The table summarizes the net spin moment per atom and band gap on the k-point mesh computed for 11 crystals that contain oxygen, using the r2SCAN method as implemented in VASP 6.6.1. The geometries used here were obtained from an earlier relaxation with PBE+U. Gaps under 0.1 eV are given as zero.

| crystal | structure | net moment per atom (μB) | gap on the k-point mesh (eV) |
|---|---|---|---|
| Co6Cu4SO12 | Fmm2 | 0.0 | 0.0 |
| V3Ag2SnO8 | Cc | 0.0 | 0.5 |
| MnAg2OF4 | Cmcm | 0.4 | 0.0 |
| Rb4Cr2O5 | Cm | 0.0 | 1.3 |
| V5Ag7O12 | C2 | 0.3 | 0.1 |
| K2V2CuO7 | P-42_1m | 0.1 | 1.3 |
| BaMn2Sb2O7 | C2 | 0.7 | 0.9 |
| Rb2MnI6O18 | R-3 | 0.1 | 2.1 |
| RbCoPO4 | R-3 | 0.0 | 1.7 |
| K2Ti4Cr2O13 | C2/m | 0.2 | 0.0 |
| RbNaNiO2 | C2/m | 0.0 | 0.8 |

A mean band gap on the k-point mesh of 1.5 eV is found for the 4 crystals that contain rubidium, and of 0.4 eV for the others. The net spin moments per atom are not ordered in any evident manner by the band gaps on the k-point mesh.